## Crystals that contain cobalt: density of states near the Fermi level, mean nearest-neighbour distance, minimum optical phonon frequency and maximum zone-centre phonon frequency without LO shift

This table lists the density of states near the Fermi level, mean nearest-neighbour distance, minimum optical phonon frequency and maximum zone-centre phonon frequency without LO shift of 8 crystals that contain cobalt. All values were calculated with PBE in SIESTA 5.4.2.

```
crystal             DOS within 0.2 eV of the Fermi level (states/eV per atom)  mean nearest-neighbour distance (Å)  min. optical phonon at Γ (cm⁻¹)  max. phonon at Γ, no LO shift (cm⁻¹)
Al2Co (Cmmm)                                                              0.5                               2.4938                           -101.7                                 466.9
Co2IrSi6 (I4/mmm)                                                         0.4                               2.3469                             99.8                                 395.4
AlCoAg (I4mm)                                                             0.5                               2.5250                            131.9                                 312.6
CoCu2 (CdI2 type)                                                         0.8                               2.5146                             96.2                                 245.0
Al3Co (Cu3Au type)                                                        0.4                               2.6824                            158.4                                 405.3
TiCo3 (Cu3Au type)                                                        1.1                               2.5428                            201.7                                 307.2
NbAlCo2 (P4/mmm)                                                          0.8                               2.5296                            159.4                                 346.4
ZrCo2Si6 (I4/mmm)                                                         0.5                               2.3830                            133.3                                 397.9
```

The largest mean nearest-neighbour distance here is that of Al3Co, 2.6824 Å, and the smallest is that of Co2IrSi6, 2.3469 Å. As a rule, the mean nearest-neighbour distance is larger where the minimum optical phonon frequency is higher. This is a tendency, not a strict law. Compare Co2IrSi6 with Al2Co. Although Co2IrSi6 has the higher minimum optical phonon frequency (99.8 cm⁻¹, against -101.7 cm⁻¹), its mean nearest-neighbour distance of 2.3469 Å is smaller than the 2.4938 Å of Al2Co.

Imaginary phonon frequencies are written as negative numbers in this table. Their presence means that the structure, in this form, is not stable.